# Calculation record: mean nearest-neighbour distance and Young's modulus of crystals that contain nitrogen

Listed below are 15 crystals that contain nitrogen with their mean nearest-neighbour distance and Young's modulus, calculated in SevenNet 0.13.0 at the SevenNet-l3i5 level. The mean atomic mass follows from the chemical formula and is not a result of the calculations.

```
crystal      structure  mean atomic mass (u)  mean nearest-neighbour distance (Å)  Young's modulus (GPa)
Al2In4Sb3N3         Cm                 76.71                                2.249                   33.1
In5As4N             Cm                 88.78                                2.486                   58.9
Ni2NCl            P4_2                 41.71                                1.946                   68.6
AlNO4           P3_221                 17.50                                1.445                   94.9
Hf2GeN4         P2_1/m                 69.38                                1.959                  109.5
YScAlN3           P2_1                 33.81                                1.998                  129.8
ZrHf3N2           Imma                109.12                                2.241                  156.5
Fe5CuPd2N2      I4/mmm                 58.36                                2.089                  173.8
AlGa3In2N6          Cm                 45.82                                1.980                  195.4
AlIn3N4          Pm-3m                 53.43                                2.298                  241.5
Ti2TaNb2N5        C2/m                 53.25                                2.138                  263.4
Sc5Ga2N7          C2/m                 33.02                                2.177                  284.9
YSc4GaN6            C2                 35.21                                2.220                  285.8
Ho3ScN4          Pm-3m                 74.47                                2.402                  286.1
ZrHfN2          P4/nmm                 74.43                                2.241                  312.9
```

ZrHfN2 shows the highest Young's modulus in the table, 312.9 GPa. The lowest Young's modulus, 33.1 GPa, belongs to Al2In4Sb3N3. Ordering the crystals by mean nearest-neighbour distance gives no recognisable order in the Young's modulus. A similar mean nearest-neighbour distance does not imply a similar Young's modulus: Al2In4Sb3N3 has 2.249 Å and 33.1 GPa, ZrHf3N2 has 2.241 Å and 156.5 GPa. For the 3 crystals that contain gallium, the mean Young's modulus is 255.4 GPa. The remaining entries average 160.8 GPa.